**Calculated maximum zone-centre phonon frequency without LO shift and band gap of crystals that contain lithium**

The maximum zone-centre phonon frequency without LO shift and band gap of 11 crystals that contain lithium were calculated with SIESTA 5.4.2 at the WC level and are collected in the table. Unlike the other columns, the mean atomic mass comes straight from the formula rather than from the calculations.

```
crystal             mean atomic mass (u)  max. phonon at Γ, no LO shift (cm⁻¹)  band gap (eV)
LiAgSnSb2 (P-4m2)                   95.4                                276.46            0.0
LiPdSn2 (Heusler)                   87.7                                303.07            0.0
LiSbSe2 (R-3m)                      71.7                                269.63            0.5
Li2MgPb (P6_3/mmc)                  61.3                                350.88            0.0
LiGa (Fd-3m)                        38.3                                381.04            0.0
CsLi3S2 (P-3m1)                     36.3                                680.85            2.6
Li2As2C (I4/mmm)                    35.1                               1005.54            0.7
LiNbO2 (P6_3/mmc)                   33.0                                702.95            1.6
LiNbO3 (R3c)                        29.6                                873.82            3.3
LiAl (Fd-3m)                        17.0                                389.43            0.0
Li2CN2 (I4/mmm)                     10.8                               2039.93            3.9
```

In most cases a crystal with a higher maximum zone-centre phonon frequency without LO shift has a lower mean atomic mass. The tendency does not hold for Li2As2C against LiAl: the maximum zone-centre phonon frequency without LO shift is higher for Li2As2C (1005.54 cm⁻¹ against 389.43 cm⁻¹), whereas its mean atomic mass is higher (35.1 u against 17.0 u). Of these crystals, Li2CN2 has the highest maximum zone-centre phonon frequency without LO shift, at 2039.93 cm⁻¹, whilst LiSbSe2 has the lowest maximum zone-centre phonon frequency without LO shift, at 269.63 cm⁻¹. WC usually gives band gaps below the measured values.